Table of Debye temperature and lattice parameter c for crystals of space group P1 that contain nitrogen

Calculated data: Debye temperature and lattice parameter c of 14 crystals of space group P1 that contain nitrogen. Method: PET-MAD-S 1.6. Program: UPET.

\begin{tabular}{lrr}
\hline
crystal & elastic Debye temperature (K) & c (Å) \\
\hline
Al3Ga5P4N4 & 557.16 & 7.023 \\
Al5Ga3P4N4 & 604.41 & 7.008 \\
AlIn5SbAs3N2 & 269.77 & 6.985 \\
Al3GaPN3 & 696.14 & 6.657 \\
Y2Sc4AlGaN8 & 708.07 & 6.502 \\
Mg4Si3GeN8 & 818.29 & 6.490 \\
Mg3ZnSi4N8 & 845.72 & 6.398 \\
Zn4SiGe3N8 & 569.30 & 6.382 \\
MgZn3Si4N8 & 783.81 & 6.304 \\
Zn4Si3GeN8 & 634.37 & 6.301 \\
Al2Ga3InAs2N4 & 487.85 & 6.049 \\
Ga3In2AsN4 & 443.05 & 6.000 \\
Si2Ge3SnN8 & 659.48 & 5.894 \\
TaNbPN & 511.31 & 5.834 \\
\hline
\end{tabular}

Sorting by lattice parameter c does not put the Debye temperature in any clear order. For lattice parameter c, the top value is 7.023 Å, for Al3Ga5P4N4. The bottom value is 5.834 Å, for TaNbPN. Crystals that contain aluminium number 6. On average their lattice parameter c is 6.704 Å. For the remaining crystals it is 6.200 Å.